### Table of Young's modulus, effective hole mass and lattice parameter a for crystals with the half-Heusler structure

The table lists the Young's modulus, effective hole mass and lattice parameter a of 7 crystals with the half-Heusler structure, calculated with vdW-DF-cx in SIESTA.

```
crystal,Young's modulus (GPa),hole mass (mₑ),a (Å)
HfNiSi,233.67,0.72,5.752
HfNiGe,196.94,0.54,5.821
HfPtSi,186.92,0.45,6.065
ScPdP,113.41,0.23,5.958
ScPdAs,105.11,0.19,6.094
CaMgGe,69.54,1.02,6.759
SrMgGe,46.53,1.84,7.011
```

Of all the entries, HfNiSi has the highest Young's modulus, at 233.67 GPa. The lowest is that of SrMgGe, at 46.53 GPa. The lattice parameter a tends to fall as the Young's modulus rises. HfPtSi and ScPdP go against this: HfPtSi has the higher Young's modulus (186.92 GPa against 113.41 GPa), yet its lattice parameter a is larger (6.065 Å against 5.958 Å).